This table collects the ionisation energy and electron affinity of 13 sheets that contain sulfur. The values come from r2SCAN calculations carried out in GPAW. The crystal structures were relaxed beforehand with PBE+D3(BJ).

| crystal | form | ionisation energy (eV) | electron affinity (eV) |
|---|---|---|---|
| NbS2Cl2 | single layer | 5.88 | 4.0 |
| TiSnS4 | 2 layers | 6.67 | 6.4 |
| Bi2Te2S | single layer | 5.60 | 4.4 |
| SnSeS | single layer | 6.45 | 5.3 |
| SnS2 | 2 layers | 7.06 | 5.2 |
| MoTeS | single layer | 5.28 | 4.0 |
| MoS2 | 3 layers | 5.51 | 4.4 |
| W2Se3S | 2 layers | 4.90 | 3.6 |
| VS2 | single layer | 6.25 | 5.8 |
| WSeS | 2 layers | 5.80 | 4.3 |
| WS2 | 2 layers | 5.45 | 4.0 |
| PtS2 | turned 180°, S over S | 6.33 | 4.8 |
| TiS2 | single layer | 5.93 | 5.8 |

Crystals with a larger electron affinity tend to have a higher ionisation energy as well. Compare MoS2 and NbS2Cl2. The electron affinity is larger for MoS2 (4.4 eV) than for NbS2Cl2 (4.0 eV), while the ionisation energy is lower for MoS2 (5.51 eV) than for NbS2Cl2 (5.88 eV). A further exception is VS2, which has a larger electron affinity than SnS2 (5.8 eV against 5.2 eV), yet its ionisation energy is lower: 6.25 eV against 7.06 eV.